Below are calculated band gaps for 8 crystals that contain silicon. The calculations used HLE16 and ran in VASP. The atom positions and cell shapes come from an earlier relaxation with r2SCAN. The mean atomic mass is bookkeeping. It follows from the formula of each crystal.

\begin{tabular}{lrrr}
\hline
crystal & structure & mean atomic mass (u) & band gap (eV) \\
\hline
SiGe & P-6m2 & 50.36 & 0.9 \\
Si4Ge & C2/m & 36.99 & 1.4 \\
SiC2N4 & Pn-3m & 15.45 & 4.8 \\
Si4Sn & C2/m & 46.21 & 0.8 \\
SiGe & zinc blende & 50.36 & 1.3 \\
Sc2SiSnO7 & Cm & 31.70 & 4.4 \\
SiC & zinc blende & 20.05 & 2.1 \\
SiC & P6\_3mc & 20.05 & 2.9 \\
\hline
\end{tabular}

SiC2N4 has the largest band gap in the table, at 4.8 eV. Si4Sn has the smallest, at 0.8 eV. The mean atomic mass and the band gap tend to move in opposite directions. Where the mean atomic mass is higher, the band gap is usually smaller.

SiGe (zinc blende) and Si4Sn go against the trend. The mean atomic mass is 50.36 u for SiGe (zinc blende) and 46.21 u for Si4Sn. But the band gap is 1.3 eV for SiGe (zinc blende) and 0.8 eV for Si4Sn, so it is larger for SiGe (zinc blende). Split the table in two. The 3 crystals that contain germanium average 1.2 eV in band gap, the rest 3.0 eV.